## Point defects in crystals that contain silicon: maximum gap near the Fermi level and distance to the site's neighbours

The table below lists maximum gap near the Fermi level and distance to the site's neighbours for 11 point defects in crystals that contain silicon, calculated with LDA in CP2K.

| crystal | crystal structure | defect | max. gap near the Fermi level (eV) | mean distance to neighbours (Å) |
|---|---|---|---|---|
| SiC | P6_3mc | B-doped, cell of 32 atoms | 1.56 | 1.9293 |
| Si5Ge3 | Pm | Sb-doped, cell of 32 atoms | 0.27 | 2.5672 |
| SiGe2 | I-4m2 | Bi-doped, cell of 30 atoms | 0.46 | 2.6681 |
| Si3Ge2 | R3m | 5.56% B | 0.43 | 2.0590 |
| Si9Ge | R3m | Bi-doped, cell of 40 atoms | 0.22 | 2.5936 |
| Si13Ge | Cm | B-doped, cell of 28 atoms | 0.35 | 2.0427 |
| ZnSiAsP | Cc | Al-doped, cell of 32 atoms | 1.08 | 2.3658 |
| SiCO4 | C222_1 | Al-doped, cell of 24 atoms | 6.94 | 1.7185 |
| Si3GeO8 | P2/m | 16.7% B | 3.85 | 1.8892 |
| SiS2 | CdI2 type | Ga-doped, cell of 27 atoms | 1.02 | 2.3942 |
| SiGe | P2_1/m | 12.5% Ga, −1.2% biaxial strain in the (001) plane | 0.38 | 2.3887 |

A larger maximum gap near the Fermi level mostly goes together with a smaller distance to the site's neighbours in this table. Compared with B-doped Si13Ge, Ga-doped SiS2 has a larger maximum gap near the Fermi level, 1.02 eV against 0.35 eV. Its distance to the site's neighbours, however, is larger: 2.3942 Å against 2.0427 Å. Another exception is found for Bi-doped SiGe2 and Sb-doped Si5Ge3. Although Bi-doped SiGe2 has the larger maximum gap near the Fermi level (0.46 eV, against 0.27 eV for Sb-doped Si5Ge3), its distance to the site's neighbours of 2.6681 Å is larger than that of Sb-doped Si5Ge3, which is 2.5672 Å.